Crystals of space group C2 that contain bromine and their calculated density and lattice parameter c

For 7 crystals of space group C2 that contain bromine, the density and lattice parameter c were calculated with PBEsol, using VASP 6.6.1. The results are given in the table below. Unlike the other columns, the mean atomic mass is not calculated but taken from the formula.

| crystal | density (g/cm³) | c (Å) | mean atomic mass (u) |
|---|---|---|---|
| CsRbSnI3Br3 | 4.557 | 7.8334 | 106.39 |
| CsRbZrI3Br3 | 4.452 | 7.7414 | 103.33 |
| CsRbGeI3Br3 | 4.597 | 7.6908 | 101.27 |
| CsRbTiI3Br3 | 4.479 | 7.6693 | 98.52 |
| Ni3Sb2PBr | 7.344 | 7.8123 | 75.78 |
| Cu2BrN | 5.426 | 5.5939 | 55.25 |
| Na5LiBr2Cl4 | 2.612 | 6.9195 | 35.29 |

The largest lattice parameter c in the table belongs to CsRbSnI3Br3, at 7.8334 Å, and the smallest to Cu2BrN, at 5.5939 Å. The table shows a tendency for the lattice parameter c to be larger in crystals whose mean atomic mass is higher.

One exception concerns CsRbGeI3Br3 and Ni3Sb2PBr. The mean atomic mass is higher for CsRbGeI3Br3 (101.27 u) than for Ni3Sb2PBr (75.78 u), while the lattice parameter c of CsRbGeI3Br3, at 7.6908 Å, is smaller than that of Ni3Sb2PBr, at 7.8123 Å. The 4 crystals that contain rubidium have a mean lattice parameter c of 7.7337 Å, while the others have a mean of 6.7752 Å.